Here we compare 12 crystals of space group Pmmn in terms of their maximum zone-centre phonon frequency without LO shift, formation energy and mean nearest-neighbour distance. The values were computed with MACE-MPA-0, using MACE 0.3.16.

| crystal | max. phonon at Γ, no LO shift (cm⁻¹) | formation energy (eV/atom) | mean nearest-neighbour distance (Å) |
|---|---|---|---|
| Nb2O5 | 930.7 | -2.737 | 1.886 |
| HfNbO4 | 669.1 | -3.080 | 2.051 |
| Ti2SiC | 628.2 | -0.591 | 2.178 |
| Pd4SiGe | 333.9 | -0.475 | 2.484 |
| VCu3 | 229.7 | 0.158 | 2.567 |
| TiTaSiGe | 372.3 | -0.332 | 2.586 |
| Ge2SeS | 227.1 | -0.207 | 2.597 |
| TiAgPd2 | 215.5 | -0.415 | 2.784 |
| InPtSn | 154.2 | -0.503 | 2.799 |
| Hg2SeS | 192.4 | -0.014 | 2.800 |
| Ag3Sn | 131.3 | -0.024 | 2.987 |
| Cs3AgGe4 | 230.1 | -0.204 | 3.030 |

The maximum zone-centre phonon frequency without LO shift spans a range from 131.3 cm⁻¹ for Ag3Sn to 930.7 cm⁻¹ for Nb2O5. On the whole, the maximum zone-centre phonon frequency without LO shift is lower in crystals whose mean nearest-neighbour distance is larger, although not in every case. A counterexample is provided by Cs3AgGe4 and TiAgPd2. With a mean nearest-neighbour distance of 3.030 Å, Cs3AgGe4 lies above TiAgPd2 at 2.784 Å, but its maximum zone-centre phonon frequency without LO shift, at 230.1 cm⁻¹, is higher than the 215.5 cm⁻¹ found for TiAgPd2.